Mean nearest-neighbour distance and band gap across crystals of space group Fm-3m that contain chlorine

We collect here the mean nearest-neighbour distance and band gap of 14 crystals of space group Fm-3m that contain chlorine. SCAN calculations in VASP provide every value.

```
crystal,mean nearest-neighbour distance (Å),band gap (eV)
Rb3ScCl6,2.8189,4.7
K3ScCl6,2.7802,4.6
LaCl3,3.0745,3.0
Rb2TeCl6,2.7874,2.6
Cs2PtCl6,2.6177,2.4
Rb2TiCl6,2.6062,2.4
Cs2AgSbCl6,2.8781,1.5
Rb2AgBiCl6,2.8830,2.0
Cs2AuSbCl6,2.8801,0.2
CsInCl3,2.8419,1.9
Cs3ScCl6,2.8669,4.7
Cs2NaSbCl6,2.8815,3.3
Cs2AgBiCl6,2.9055,2.0
Cs2SnCl6,2.7216,3.1
```

For Rb2AgBiCl6 the mean nearest-neighbour distance is 2.8830 Å and for Cs3ScCl6 it is 2.8669 Å, almost the same, but the band gap reaches 2.0 eV and 4.7 eV respectively. The band gap varies from crystal to crystal without any evident link to the mean nearest-neighbour distance. A mean band gap of 4.7 eV characterizes the 3 crystals that contain scandium, while the remaining crystals average 2.2 eV.